### Films with (010) faces compared by work function, surface energy and density of states near the Fermi level

The table below lists the work function, surface energy and density of states near the Fermi level of 8 films with (010) faces. I calculated all values with PBE in CP2K 2026.2.

| crystal | crystal structure | film | work function (eV) | surface energy (J/m²) | DOS within 0.2 eV of the Fermi level (states/eV per atom) |
|---|---|---|---|---|---|
| TaMo(010) | Cmmm | 7.0 Å | 4.783 | 2.67 | 1.0 |
| AlPd2(010) | Pnma | 8.2 Å | 4.669 | 1.58 | 0.5 |
| TiVSi4(010) | Amm2 | 5.2 Å | 4.573 | 1.93 | 0.7 |
| ZrSn2(010) | Fddd | 7.3 Å | 4.399 | 1.00 | 0.5 |
| Ni2SiGe(010) | Pmc2_1 | 17.3 Å | 4.330 | 1.92 | 0.4 |
| ZrHfSi2(010) | P2_1/m | 3.8 Å | 4.007 | 1.92 | 0.6 |
| Zr2HfAl3Ni3(010) | Amm2 | 5.9 Å | 3.688 | 2.13 | 1.0 |
| TiSi(010) | Cmmm | 6.3 Å | 3.631 | 1.14 | 0.7 |

If I sort the table by surface energy, TaMo(010) comes out on top at 2.67 J/m² and ZrSn2(010) at the bottom at 1.00 J/m². I see a general tendency for the surface energy to be higher when the density of states near the Fermi level is higher. It is a tendency, not a law. The rule does not hold for TiSi(010) compared with Ni2SiGe(010). Its density of states near the Fermi level is higher (0.7 states/eV per atom versus 0.4 states/eV per atom), but its surface energy is lower (1.14 J/m² versus 1.92 J/m²).